This table contains calculated values of the ionisation energy and minimum direct gap for 14 films with (010) faces. The calculations were made with LDA in SIESTA.

\begin{tabular}{lrrrr}
\hline
crystal & crystal structure & film & ionisation energy (eV) & minimum direct gap (eV) \\
\hline
Zn2CdHg3Te6(010) & Cm & 13.4 Å & 5.23 & 1.19 \\
SrW2O6(010) & C2/m & 13.2 Å & 6.02 & 1.39 \\
Pb2TeSe(010) & – & 8 Å, Se at the surface & 5.06 & 0.47 \\
MgZn2S3(010) & Cc & 17.2 Å & 6.21 & 2.82 \\
K2SCl2O5(010) & – & 11 Å, S at the surface & 6.32 & 3.35 \\
Cd2SnO4(010) & Pbam & 14.9 Å & 6.14 & 0.64 \\
ZrHfO4(010) & Pc & 15.1 Å & 7.21 & 3.54 \\
Bi3SbTe4S2(010) & Cm & 6.3 Å & 4.99 & 0.57 \\
LiGaO2(010) & Pna2\_1 & 9.6 Å & 6.79 & 2.85 \\
Pb2TeS(010) & – & 8 Å, S at the surface & 4.94 & 0.58 \\
K2PdO2(010) & Immm & 5.3 Å & 1.60 & 0.69 \\
Mg4CdO5(010) & Immm & 4.3 Å & 5.30 & 2.37 \\
GaAlAs2(010) & Cm & 6.0 Å & 5.47 & 1.27 \\
HfO2(010) & P2\_1/c & 10.4 Å & 3.71 & 2.19 \\
\hline
\end{tabular}

Among the crystals listed, the minimum direct gap is largest for ZrHfO4(010) at 3.54 eV and smallest for Pb2TeSe(010) at 0.47 eV. A tendency is seen for the minimum direct gap to be larger in crystals whose ionisation energy is higher. Cd2SnO4(010) does not follow this tendency. Compared with HfO2(010), it has the higher ionisation energy (6.14 eV against 3.71 eV), but the smaller minimum direct gap (0.64 eV against 2.19 eV). In addition, Pb2TeSe(010) deviates from the tendency when compared with K2PdO2(010). Its ionisation energy is higher (5.06 eV compared with 1.60 eV), whereas its minimum direct gap is smaller than that of K2PdO2(010) (0.47 eV compared with 0.69 eV).